Table of surface energy and mean nearest-neighbour distance for films that contain tin

The table lists the surface energy and mean nearest-neighbour distance of 14 films that contain tin, calculated with MACE-MPA-0 in MACE 0.3.16.

```
crystal           crystal structure    film  surface energy (J/m²)  mean nearest-neighbour distance (Å)
SnS(110)                       Pnma   9.5 Å                   0.36                                 2.56
GeSnO4(100)                  Pmn2_1   9.2 Å                   1.48                                 1.91
Si3GeSnC3(11-20)                R3m   8.4 Å                   0.97                                 1.97
PdSn(100)                      Pnma  12.3 Å                   1.07                                 2.71
SnPb2SeS2(11-20)               P3m1   4.3 Å                   0.12                                 2.71
MgSn2O5(001)                   Cmcm  10.2 Å                   1.53                                 2.00
GeSn2Pb3(010)                  Imm2  13.9 Å                   0.39                                 2.82
InSn2(100)                     P2_1   8.9 Å                   0.32                                 3.12
ZrSnTe(100)                  P4/nmm   4.1 Å                   0.51                                 2.92
AuSn(10-10)               NiAs type   3.8 Å                   0.40                                 2.82
Ge3Sn2C(11-20)                 P3m1   7.9 Å                   0.59                                 2.29
CuSn(10-10)               NiAs type   3.6 Å                   0.54                                 2.60
Ba2Sn(010)                     Pnma   5.5 Å                   0.30                                 3.51
SnTe(110)                 rock salt   4.5 Å                   0.13                                 2.98
```

Of all entries, Ba2Sn(010) has the largest mean nearest-neighbour distance, at 3.51 Å. GeSnO4(100) has the smallest, at 1.91 Å. Where the mean nearest-neighbour distance is larger, the surface energy is mostly lower. An exception is ZrSnTe(100). With a larger mean nearest-neighbour distance than SnPb2SeS2(11-20) (2.92 Å and 2.71 Å), it has the higher surface energy (0.51 J/m² and 0.12 J/m²).